Calculated elastic constant C12 and volume per atom for crystals of space group R3m

For 20 crystals of space group R3m, elastic constant C12 and volume per atom were calculated with PET-OMat-S, using UPET. The table gives the results. The formula alone gives the mean atomic mass. It is not an output of the calculations.

| crystal | mean atomic mass (u) | C12 (GPa) | volume per atom (Å³) |
|---|---|---|---|
| Al5NiCu | 36.7 | 77.2 | 14.5 |
| B4SbAsP2 | 37.7 | 56.6 | 13.9 |
| V4SeS7 | 42.3 | 35.7 | 17.9 |
| LiCrSeS | 42.5 | 34.4 | 17.2 |
| ZnCdO2 | 52.4 | 74.9 | 14.6 |
| Al4CdAs4Se | 59.9 | 38.1 | 24.6 |
| Ga8SbAs2P5 | 61.5 | 37.1 | 22.6 |
| Ga3In4AsP6 | 66.4 | 37.5 | 24.5 |
| Al3In4As4P3 | 66.6 | 37.8 | 25.6 |
| TiWMoC2 | 70.3 | 101.8 | 11.8 |
| AlCdSbS | 73.3 | 31.7 | 28.1 |
| Ga5SbAs4 | 77.0 | 31.9 | 25.0 |
| TaNbSiC | 78.5 | 130.0 | 14.3 |
| AlBBiAs | 80.4 | 38.7 | 22.6 |
| Al2In3SbAs4 | 82.0 | 31.5 | 28.3 |
| TaVWC2 | 88.0 | 142.2 | 11.6 |
| AlIn6Sb4P3 | 92.6 | 28.7 | 31.2 |
| Mn2CdPdSb2 | 95.4 | 51.6 | 22.7 |
| GeTe | 100.1 | 20.0 | 28.3 |
| Mg2Zn2HgTe5 | 101.8 | 25.7 | 33.0 |

- Of all entries, TaVWC2 shows the highest elastic constant C12 (142.2 GPa) and GeTe the lowest (20.0 GPa).
- Sorting by elastic constant C12 brings out an inverse trend. A higher elastic constant C12 generally means a smaller volume per atom.
- Al4CdAs4Se and LiCrSeS go against this. Al4CdAs4Se has the higher elastic constant C12 (38.1 GPa against 34.4 GPa), yet its volume per atom is larger: 24.6 Å³ against 17.2 Å³.
- Split the table into the 3 crystals that contain carbon and the rest. The mean elastic constant C12 is 124.7 GPa in the first group and 40.5 GPa in the second.

Not all of these crystals need be possible to make, and such calculations do not settle it. Some exist only on paper.